## The net spin moment per atom and volume per atom of crystals of space group F-43m

With PBE+U in VASP 6.6.1, the net spin moment per atom and volume per atom were calculated for 6 crystals of space group F-43m. The results are listed in the table.

```
crystal    net moment per atom (μB)  volume per atom (Å³)
Tl4NiF7                        0.08                  23.5
Li4CrF7                        0.25                  12.2
Mn4FeCoO8                      0.64                  11.3
MnFeNi4O8                      1.07                  10.5
AlGaFe4O8                      1.29                  10.6
Gd4MgRh                        5.03                  28.2
```

At the top of the range in net spin moment per atom stands Gd4MgRh, with 5.03 μB. At the bottom stands Tl4NiF7, with 0.08 μB. The net spin moment per atom and the volume per atom are not related in any clear way here.